Calculated values of band gap, ionisation energy and electron affinity across films that contain sulfur

Using SIESTA 5.4.2 at the PBEsol+D3(BJ) level, we calculated the band gap, ionisation energy and electron affinity of 9 films that contain sulfur. The results are tabulated below. Structural relaxation was carried out separately, using PBE, before the properties were calculated.

```
crystal	crystal structure	film	band gap (eV)	ionisation energy (eV)	electron affinity (eV)
MgZn3Se2S2(11-20)	P3m1	4.0 Å	3.23	6.285	3.1
ZnS(11-20)	R3m	3.8 Å	3.51	6.150	2.6
Mg2SeS(11-20)	R3m	4.1 Å	2.97	6.077	3.1
In2SeS2(100)	C2	4.9 Å	0.73	6.023	5.3
Zn3Se2S(11-20)	P3m1	8.0 Å	2.24	5.977	3.7
Zn3HgS4(010)	Cm	7.9 Å	2.19	5.941	3.7
BaAg2SnS4(001)	I222	4.2 Å	1.95	5.691	3.7
Zn5TeSeS3(100)	Imm2	8.0 Å	1.65	5.129	3.5
LaSO(110)	Cmce	8.1 Å	1.95	3.569	1.6
```

The band gap and the ionisation energy broadly move together: crystals with a larger band gap mostly show a higher ionisation energy. BaAg2SnS4(001) and In2SeS2(100) go against this tendency. BaAg2SnS4(001) has the larger band gap (1.95 eV against 0.73 eV), yet its ionisation energy is lower (5.691 eV against 6.023 eV).